For 8 crystals that contain hafnium, the table gives the minimum direct gap, shortest interatomic distance and width of the top valence band as calculated with PBEsol in the unnamed plane-wave code. The mean atomic mass is not a result of the calculations but follows from the formula.

```
crystal         structure  mean atomic mass (u)  minimum direct gap (eV)  shortest distance (Å)  top valence band width (eV)
SrHfO3             I4/mcm                    63                      4.1                  2.068                          0.4
HfO2               P2_1/c                    70                      4.1                  2.039                          0.7
SrHfO3   cubic perovskite                    63                      3.9                  2.053                          0.8
HfO2               Pca2_1                    70                      4.6                  2.030                          0.8
HfO2             P4_2/nmc                    70                      4.7                  2.063                          1.0
HfO2            CdI2 type                    70                      4.8                  2.089                          1.1
HfO2             fluorite                    70                      3.7                  2.184                          1.9
HfS2            CdI2 type                    81                      1.5                  2.516                          2.4
```

The width of the top valence band and the shortest interatomic distance tend to increase together across the table. A counterexample is HfO2 (Pca2_1), whose width of the top valence band of 0.8 eV is larger than the 0.4 eV of SrHfO3 (I4/mcm), while its shortest interatomic distance, 2.030 Å, is smaller than the 2.068 Å found for SrHfO3 (I4/mcm). In the table, the largest shortest interatomic distance belongs to HfS2 (2.516 Å) and the smallest shortest interatomic distance to HfO2 (Pca2_1) (2.030 Å).